The table lists distance to the site's neighbours and change in volume per atom for 11 point defects in crystals that contain zinc, calculated with PET-OMat-S+D3(BJ) in UPET 0.3.1.

| crystal | crystal structure | defect | mean distance to neighbours (Å) | change in volume (%) |
|---|---|---|---|---|
| MgZn2O3 | Cmc2_1 | 16.7% N | 2.00 | 0.9 |
| MgZnSe2 | P3m1 | 5.56% Sb | 2.68 | 1.6 |
| Zn5CdTeSe5 | Cm | 10% Cu | 2.41 | −1.0 |
| MgZnTe2 | P-4m2 | As-doped, cell of 32 atoms | 2.46 | −1.2 |
| Zn4CdS5 | R3m | 6.67% N | 1.97 | −2.8 |
| Zn5CdSe3S3 | P3m1 | Sb-doped, cell of 36 atoms | 2.55 | 2.3 |
| MgZn3SeS3 | R3m | In-doped, cell of 32 atoms | 2.50 | 1.7 |
| Li4Zn4As3P | P-43m | Si-doped, cell of 24 atoms | 2.47 | −0.4 |
| Mg2Zn2HgSe5 | I-4m2 | I-doped, cell of 50 atoms | 2.89 | 1.3 |
| ZnO | wurtzite | 6.25% Al | 1.80 | 0.1 |
| ZnIn2GeO6 | R-3 | Si-doped, cell of 40 atoms | 1.82 | −1.7 |

- The distance to the site's neighbours is largest for I-doped Mg2Zn2HgSe5 (2.89 Å) and smallest for ZnO with 6.25% Al (1.80 Å).
- Where the distance to the site's neighbours is larger, the change in volume per atom is mostly larger as well.
- An exception is As-doped MgZnTe2: its distance to the site's neighbours is larger than that of ZnO with 6.25% Al (2.46 Å against 1.80 Å), but its change in volume per atom is smaller (−1.2 % against 0.1 %).